### Point defects in crystals that contain selenium: outward shift of the neighbours and maximum shift of a host atom

The table lists the outward shift of the neighbours and maximum shift of a host atom of 11 point defects in crystals that contain selenium. All values were calculated with PBE in VASP 6.6.1.

```
crystal     crystal structure                                                       defect  mean outward shift of neighbours (Å)  max. shift of a host atom (Å)
MgZnCd2Se4                I-4                   Cd vacancy (site 2 of 2), cell of 31 atoms                                   0.0                           0.08
Cd3SeS2                  P3m1          Cd vacancy (next to 1 S and 3 Se), cell of 23 atoms                                  −0.2                           0.18
MgSn2Se2S               P-3m1                                 Mg vacancy, cell of 23 atoms                                   0.2                           0.29
Sc2Te2Se                P-6m2                   Sc vacancy (3-fold site), cell of 34 atoms                                  −0.2                           0.29
GeSb2Te3Se                  –  Te vacancy (next to 3 Ge and 3 Sb), sheet, cell of 27 atoms                                   0.0                           0.30
PdPtTe2Se2                 Pm                          Te-on-Pd antisite, cell of 24 atoms                                   0.2                           0.30
Pt3Te5Se                   R3            Pt-on-Te antisite (site 1 of 3), cell of 36 atoms                                  −0.1                           0.33
Cd3TeSeS                 P3m1          Cd vacancy (next to 3 S and 1 Te), cell of 35 atoms                                   0.0                           0.34
Zn2Hg2SeS3               Pmm2                    S vacancy (site 2 of 2), cell of 31 atoms                                  −0.1                           0.72
GeSe2                   I-42d                                 Ge vacancy, cell of 23 atoms                                  −0.7                           0.91
Cd2TeSe                  P3m1                   Se vacancy (site 1 of 3), cell of 35 atoms                                   0.0                           0.97
```

The outward shift of the neighbours shows no clear trend with the maximum shift of a host atom. Of all entries, the Se vacancy in Cd2TeSe has the largest maximum shift of a host atom (0.97 Å). The Cd vacancy in MgZnCd2Se4 has the smallest (0.08 Å).